Crystals of space group P4_2/mnm compared by lattice parameter a, formation energy and band gap

We use CP2K to calculate, with LDA, the lattice parameter a, formation energy and band gap of 6 crystals of space group P4_2/mnm. The table collects the results. The formula gives the mean atomic mass directly, independent of the calculations.

| crystal | a (Å) | formation energy (eV/atom) | band gap (eV) | mean atomic mass (u) |
|---|---|---|---|---|
| ZrO2 | 4.81 | -3.738 | 3.514 | 41 |
| TiO2 | 4.54 | -3.395 | 1.775 | 27 |
| VO2 | 4.53 | -2.699 | 0.000 | 28 |
| AlN | 5.24 | -1.743 | 4.109 | 20 |
| ZnO | 5.47 | -1.608 | 0.733 | 41 |
| GaN | 5.45 | -0.744 | 1.967 | 42 |

The formation energy ranges from -3.738 eV/atom for ZrO2 to -0.744 eV/atom for GaN. The lattice parameter a and the formation energy mostly go up together in this table. ZrO2 and VO2 break the tendency. The lattice parameter a is larger for ZrO2 (4.81 Å, against 4.53 Å), while the formation energy is lower for ZrO2 (-3.738 eV/atom, against -2.699 eV/atom).